Here we compare 8 crystals of space group Fm-3m. For each, the table gives the maximum atomic spin moment and effective electron mass. These were calculated with r2SCAN, using VASP.

| crystal | max. spin moment of an atom (μB) | electron mass (mₑ) |
|---|---|---|
| RbIn2MoF6 | 2.56 | 0.5 |
| Sr2LuFeO6 | 2.57 | 0.9 |
| Li6VBr2Cl6 | 2.65 | 1.5 |
| Li6VBr8 | 2.66 | 1.3 |
| Na2MnF6 | 2.78 | 1.9 |
| Cs2MnF6 | 2.78 | 4.0 |
| Rb2MnF6 | 2.78 | 3.1 |
| K2MnF6 | 2.78 | 2.6 |

The maximum atomic spin moment and the effective electron mass tend to go together. A larger maximum atomic spin moment mostly comes with a larger effective electron mass. Compare Li6VBr8 with Li6VBr2Cl6. The maximum atomic spin moment of Li6VBr8 is larger, 2.66 μB against 2.65 μB. But the effective electron mass of Li6VBr8 is smaller, 1.3 mₑ against 1.5 mₑ. Consider the 4 crystals that contain manganese. Their maximum atomic spin moment averages 2.78 μB. For all other crystals, the average is 2.61 μB.